Comparing volume per atom and density of states near the Fermi level among crystals that contain silver

The following table gives calculated values for the volume per atom and density of states near the Fermi level of 17 crystals that contain silver. The calculations were carried out in VASP 6.6.1 with r2SCAN. The column of mean atomic masses requires no calculation of this kind, since it is determined by the formula alone.

```
crystal   structure  mean atomic mass (u)  volume per atom (Å³)  DOS within 0.2 eV of the Fermi level (states/eV per atom)
Ag2AuSb       P-6m2                133.62                20.032                                                       0.33
AgInTe2         R3m                119.47                34.237                                                       0.13
AgSn      NiAs type                113.29                23.169                                                       0.36
Ag2PdSn        Pmmn                110.22                17.727                                                       0.35
ZrAg5Sn2       Pmm2                108.50                19.647                                                       0.42
LuAgSi        P-62m                103.64                18.921                                                       0.13
YAg2         P6/mmm                101.55                21.880                                                       0.65
InCuAg2       P-6m2                 98.53                17.543                                                       0.26
Nb2Ag          Fmmm                 97.89                17.605                                                       0.65
MnAg2Sn     Heusler                 97.35                18.480                                                       0.25
Cu5AgSn2       Pmm2                 82.88                14.939                                                       0.24
YAgSi         P-62m                 74.95                19.984                                                       0.13
Co2CuAg       P-6m2                 72.32                12.910                                                       0.49
SrAg2Si2     I4/mmm                 71.91                20.201                                                       0.28
VAg2PbO4      P-6m2                 67.23                15.871                                                       0.17
AgPbBO4         I-4                 55.70                13.970                                                       0.27
Ti2Al5Ag         P2                 42.31                16.252                                                       0.59
```

In most cases, a crystal whose mean atomic mass is higher also has a volume per atom that is larger. Not every crystal fits this picture. For Ag2PdSn the mean atomic mass is 110.22 u, which is higher than the 71.91 u of SrAg2Si2, but for SrAg2Si2 the volume per atom is 20.201 Å³, and that of Ag2PdSn, 17.727 Å³, is smaller. Among these crystals, the volume per atom is largest for AgInTe2 and smallest for Co2CuAg, with values of 34.237 Å³ and 12.910 Å³ respectively.